**Formation energy, density and volume per atom computed for crystals of space group I4_1/amd that contain molybdenum**

Table 1 gives calculated values of formation energy, density and volume per atom for 7 crystals of space group I4_1/amd that contain molybdenum. The calculations used PBEsol and were run in Quantum ESPRESSO. The mean atomic mass is included for reference. It is obtained from the formula rather than computed.

```
crystal  formation energy (eV/atom)  density (g/cm³)  mean atomic mass (u)  volume per atom (Å³)
TaMo                          −0.09             14.1                 138.4                  16.3
Mo2N                          −0.43              9.7                  68.6                  11.7
MoB                           −0.57              8.7                  53.4                  10.1
WMoSi4                        −0.53              8.2                  65.4                  13.3
MoB2                          −0.35              7.6                  39.2                   8.6
NaMo2O4                       −1.66              5.8                  39.8                  11.5
MoO2                          −1.71              5.6                  42.6                  12.7
```

Crystals with a higher mean atomic mass tend to have a larger volume per atom. The trend does not hold for Mo2N relative to WMoSi4. The mean atomic mass is higher for Mo2N (68.6 u) than for WMoSi4 (65.4 u). The volume per atom of Mo2N (11.7 Å³) is nonetheless smaller than that of WMoSi4 (13.3 Å³).